# The minimum direct gap and electron affinity of films with (11-20) faces

Here I collect 7 films with (11-20) faces and give their minimum direct gap and electron affinity, each calculated with PW91 using GPAW. All structures come from an earlier relaxation with r2SCAN.

| crystal | crystal structure | film | minimum direct gap (eV) | electron affinity (eV) |
|---|---|---|---|---|
| B3SbAs2(11-20) | P3m1 | 7.0 Å | 0.69 | 4.7 |
| GeSn2Te2Se(11-20) | P3m1 | 8.5 Å | 0.93 | 4.0 |
| ZnSiN2(11-20) | P3m1 | 9.1 Å | 1.05 | 4.0 |
| InSb(11-20) | wurtzite | 9.4 Å | 1.10 | 3.6 |
| HfSiC2(11-20) | P3m1 | 10.1 Å | 1.31 | 2.5 |
| AlInSbP(11-20) | R3m | 4.3 Å | 1.89 | 3.5 |
| Zn2BeSeS2(11-20) | P3m1 | 7.5 Å | 2.64 | 3.3 |

The largest minimum direct gap in the table belongs to Zn2BeSeS2(11-20), at 2.64 eV, and the smallest to B3SbAs2(11-20), at 0.69 eV. A larger minimum direct gap usually goes with a smaller electron affinity here. Compare AlInSbP(11-20) with HfSiC2(11-20). Although AlInSbP(11-20) has the larger minimum direct gap, 1.89 eV against 1.31 eV, its electron affinity of 3.5 eV is larger than that of HfSiC2(11-20), 2.5 eV.